### Band gap, volume per atom and effective hole mass of crystals that contain aluminium

For 6 crystals that contain aluminium, the table gives the band gap, volume per atom and effective hole mass as calculated with PBEsol in VASP. The mean atomic mass needs no calculation, since the formula fixes it.

```
crystal      structure  mean atomic mass (u)  band gap (eV)  volume per atom (Å³)  hole mass (mₑ)
Al2AgAuO4         C2/m                  52.9            1.0                11.011            0.47
LaSc2AlO6        P-3m1                  35.2            3.0                12.961            1.24
LaAlAu2O4         C2/m                  78.0            1.2                14.719            0.50
Al2Ga3InP6          R3                  47.0            1.3                21.018            0.30
Al4In2As3P3       P3m1                  54.6            0.9                23.232            0.24
Sc2Al2GaSb5         Cm                  82.2            0.7                31.165            0.38
```

Crystals with a higher mean atomic mass mostly have a smaller band gap. Compare LaAlAu2O4 with Al2AgAuO4: LaAlAu2O4 has the higher mean atomic mass, 78.0 u against 52.9 u, while its band gap of 1.2 eV is larger than the 1.0 eV of Al2AgAuO4. A mean band gap of 1.7 eV holds for the 3 crystals that contain oxygen, against 1.0 eV for the remaining ones. For band gap, the values run between 0.7 eV for Sc2Al2GaSb5 and 3.0 eV for LaSc2AlO6.